# Crystals that contain tantalum: formation energy and density of states near the Fermi level

Using VASP with PBEsol, we calculated the formation energy and density of states near the Fermi level of 8 crystals that contain tantalum. The results are tabulated here. The mean atomic mass is not a calculated result but follows from the formula.

| crystal | structure | formation energy (eV/atom) | mean atomic mass (u) | DOS within 0.2 eV of the Fermi level (states/eV per atom) |
|---|---|---|---|---|
| Ta2W3 | C2/m | -0.07 | 182.7 | 0.52 |
| TiTaW2 | P2/m | -0.04 | 149.1 | 1.15 |
| TaGe2 | Fddd | -0.26 | 108.7 | 0.40 |
| TaRuP2 | Pmm2 | -0.68 | 86.0 | 0.47 |
| TiTa2CN2 | P-3m1 | -1.25 | 75.0 | 0.40 |
| Li2TaSe2 | P-4m2 | -0.45 | 70.6 | 0.81 |
| TaNb2N3 | P-3m1 | -1.17 | 68.1 | 0.42 |
| TiTaCN | R3m | -1.23 | 63.7 | 0.33 |

The highest density of states near the Fermi level in the table belongs to TiTaW2 (1.15 states/eV per atom), the lowest to TiTaCN (0.33 states/eV per atom). Crystals with a higher density of states near the Fermi level tend to have a higher formation energy as well. This does not hold for TaRuP2 and TaGe2: TaRuP2 has the higher density of states near the Fermi level (0.47 states/eV per atom against 0.40 states/eV per atom), but its formation energy is lower (-0.68 eV/atom against -0.26 eV/atom). A mean density of states near the Fermi level of 0.38 states/eV per atom is found for the 3 crystals that contain nitrogen. The remaining crystals average 0.67 states/eV per atom.